Using UPET with PET-MAD-S 1.6+D3(BJ), the density and mean nearest-neighbour distance were calculated for 15 crystals that contain nitrogen, and the table below presents them side by side. While the other values are calculated, the mean atomic mass simply follows from the chemical formula of each crystal.

```
crystal           density (g/cm³)  mean nearest-neighbour distance (Å)  mean atomic mass (u)
YSc3In2N6 (Pmm2)            6.098                                 2.26                    45
Sc2InN3 (P-3m1)             5.910                                 2.25                    41
ScN (rock salt)             4.416                                 2.23                    29
ScGaN2 (R-3m)               5.795                                 2.15                    36
Hf3N4 (Fd-3m)              10.806                                 2.10                    84
ScGa2InN4 (Pm)              5.700                                 1.98                    44
ScAlN2 (P3m1)               3.387                                 1.93                    25
Al3Ga2InN6 (P1)             5.088                                 1.91                    35
Al5GaN6 (P3m1)              3.815                                 1.89                    24
V3Al3N8 (R-3m)              4.297                                 1.86                    25
AlGa2BN4 (Amm2)             5.054                                 1.74                    29
AsNF2 (Cmc2_1)              3.578                                 1.71                    32
AlB3N4 (Cm)                 3.438                                 1.60                    14
Al2B4PN5 (Amm2)             2.158                                 1.48                    17
CN (Pnnm)                   3.521                                 1.43                    13
```

YSc3In2N6 stands out with a mean nearest-neighbour distance of 2.26 Å, the largest in the table, while the mean nearest-neighbour distance of CN, at 1.43 Å, is the smallest. On the whole, the mean nearest-neighbour distance and the mean atomic mass rise together: where the mean nearest-neighbour distance is larger, the mean atomic mass is mostly higher too, with some exceptions. Compare ScAlN2 with AsNF2: ScAlN2 has the larger mean nearest-neighbour distance, 1.93 Å against 1.71 Å, while its mean atomic mass of 25 u is lower than the 32 u of AsNF2.